## Crystals of two elements: minimum optical phonon frequency, band gap and mean nearest-neighbour distance

The following table covers 9 crystals of two elements. Their minimum optical phonon frequency, band gap and mean nearest-neighbour distance are not measured values but results of LDA calculations that I carried out with Quantum ESPRESSO. The mean atomic mass is fixed by the formula of each crystal and is therefore not a calculated result.

```
crystal,min. optical phonon at Γ (cm⁻¹),band gap (eV),mean nearest-neighbour distance (Å),mean atomic mass (u)
BaPb3 (Cu3Au type),-35.8,0.00,3.5118,189.73
NiPt2 (fluorite),130.6,0.00,2.4354,149.62
TaRh (P4/mmm),142.8,0.00,2.7516,141.93
ZrTe2 (CdI2 type),103.1,0.00,2.8607,115.47
BaO (P6_3/mmc),74.0,2.01,2.5839,76.66
InN (wurtzite),85.2,0.00,2.1331,64.41
SnO2 (Fd-3m),-126.0,1.74,1.9013,50.24
ZrB2 (P6/mmm),467.5,0.00,2.0442,37.61
Li2O (Pn-3m),-119.4,2.84,1.7647,9.96
```

Where one crystal has a larger band gap than another, its minimum optical phonon frequency is in most cases lower. The tendency does not hold for BaO and BaPb3. The band gap is 2.01 eV for BaO and 0.00 eV for BaPb3, so it is larger for BaO, whereas the minimum optical phonon frequency of BaO (74.0 cm⁻¹) is higher than that of BaPb3 (−35.8 cm⁻¹). The minimum optical phonon frequency ranges from −126.0 cm⁻¹ for SnO2 to 467.5 cm⁻¹ for ZrB2. Of the crystals in the table, 3 contain oxygen. Their mean minimum optical phonon frequency is −57.1 cm⁻¹, compared with 148.9 cm⁻¹ for the remaining ones. As is customary, imaginary phonon frequencies appear in this table with a negative sign. A structure that has one is not stable in its present form.